Crystals of space group Amm2: calculated transverse speed of sound and bulk modulus

This table collects the calculated transverse speed of sound and bulk modulus of 15 crystals of space group Amm2. SevenNet serves for all calculations, which use SevenNet-0.

| crystal | transverse speed of sound (km/s) | bulk modulus (GPa) |
|---|---|---|
| Nb3Mo2C2N3 | 4.0 | 281.3 |
| MgZnGe4O10 | 3.6 | 166.0 |
| MgGeSnO5 | 3.5 | 143.6 |
| Al4As3P | 3.3 | 76.8 |
| Ta2NbC3 | 3.1 | 264.8 |
| BaSrRu2O6 | 2.9 | 135.6 |
| SrCa5GeSnO2 | 2.9 | 53.0 |
| ZrHfS3O | 2.8 | 96.4 |
| BaCaTi4Pb2O12 | 2.6 | 61.4 |
| Ga4As3P | 2.4 | 63.7 |
| Ca8Bi3SbO2 | 2.1 | 42.1 |
| In4As3P | 1.9 | 44.7 |
| Rb2CuAuO4 | 1.6 | 29.5 |
| Cd4TeSeS2 | 1.6 | 42.7 |
| YTaPt2 | 1.5 | 160.0 |

A higher transverse speed of sound mostly goes with a higher bulk modulus in this set. Compared with YTaPt2, SrCa5GeSnO2 has a higher transverse speed of sound (2.9 km/s against 1.5 km/s), yet a lower bulk modulus (53.0 GPa against 160.0 GPa), contrary to the trend.